For 13 crystals that contain carbon we have calculated the elastic constant C44, Young's modulus and elastic constant C12 with PET-OMat-S, using UPET, and the results are collected in the following table.

| crystal | structure | C44 (GPa) | Young's modulus (GPa) | C12 (GPa) |
|---|---|---|---|---|
| GeC7 | P-43m | 316.35 | 657.72 | 144.13 |
| Ta2W4CN5 | P3m1 | 257.68 | 544.67 | 261.18 |
| Hf3V2CN4 | R3m | 154.92 | 346.72 | 149.26 |
| HfTa3Al2C2 | P3m1 | 123.78 | 270.58 | 94.87 |
| Zr3Hf2CN4 | I4mm | 118.68 | 359.58 | 179.15 |
| Nb6CN2 | P-31m | 115.15 | 254.48 | 166.90 |
| Si2SnC3 | P3m1 | 114.32 | 310.57 | 72.81 |
| Ti12Si4BC | P-62m | 107.91 | 231.91 | 82.01 |
| Sc3InC | Pm-3m | 81.09 | 188.24 | 42.11 |
| Ta3VC2 | P3m1 | 80.38 | 272.66 | 125.95 |
| Y3TlC | Pm-3m | 60.73 | 149.54 | 29.83 |
| SnC | R-3m | 37.04 | 149.71 | 56.00 |
| Lu2Sc6CN | Fm-3m | 35.67 | 78.13 | 63.14 |

On the whole, crystals with a higher elastic constant C44 also tend to have a higher Young's modulus, although the trend is not without exceptions. The tendency does not hold for HfTa3Al2C2 and Si2SnC3. With a higher elastic constant C44 (123.78 GPa against 114.32 GPa), HfTa3Al2C2 still has a lower Young's modulus (270.58 GPa against 310.57 GPa). The elastic constant C44 is highest for GeC7, where it reaches 316.35 GPa, and lowest for Lu2Sc6CN, where it comes to 35.67 GPa.